Using FLEUR at the PBEsol level, the band gaps were obtained for 16 crystals that contain tantalum. They are listed below. The crystal structures had previously been relaxed with HSE06. The mean atomic mass is not a calculated result. It follows from the formula. Band gaps calculated with PBEsol are usually smaller than measured ones.

| crystal | band gap (eV) | mean atomic mass (u) |
|---|---|---|
| Sr2TaAlO6 (P4/mmm) | 1.18 | 47.92 |
| SrTaNO2 (P4mm) | 1.20 | 62.91 |
| BaTaNO2 (P4mm) | 1.27 | 72.86 |
| ScTaSn2O6 (Fm-3m) | 1.78 | 55.93 |
| CaTaNO2 (P4mm) | 1.83 | 53.41 |
| KNaTaNbO6 (Pmmm) | 1.87 | 43.19 |
| KTaO3 (cubic perovskite) | 2.14 | 53.61 |
| KTaO3 (Cmmm) | 2.19 | 53.61 |
| K2TaNbO6 (R3m) | 2.21 | 44.80 |
| Ba2TaBiO6 (C2/m) | 2.43 | 76.06 |
| ScTaPb2O6 (Fm-3m) | 2.51 | 73.63 |
| Ta2O5 (C2/m) | 3.27 | 63.13 |
| Ba2YTaO6 (C2/m) | 3.55 | 64.05 |
| Ba2LaTaO6 (C2/m) | 3.59 | 69.05 |
| Sr2TaAlO6 (Fm-3m) | 3.67 | 47.92 |
| KTaO3 (R-3) | 4.57 | 53.61 |

Across this table, the band gap gives no clear guide to the mean atomic mass. Averaged over the 3 crystals that contain nitrogen, the band gap is 1.43 eV, against 2.69 eV for the rest.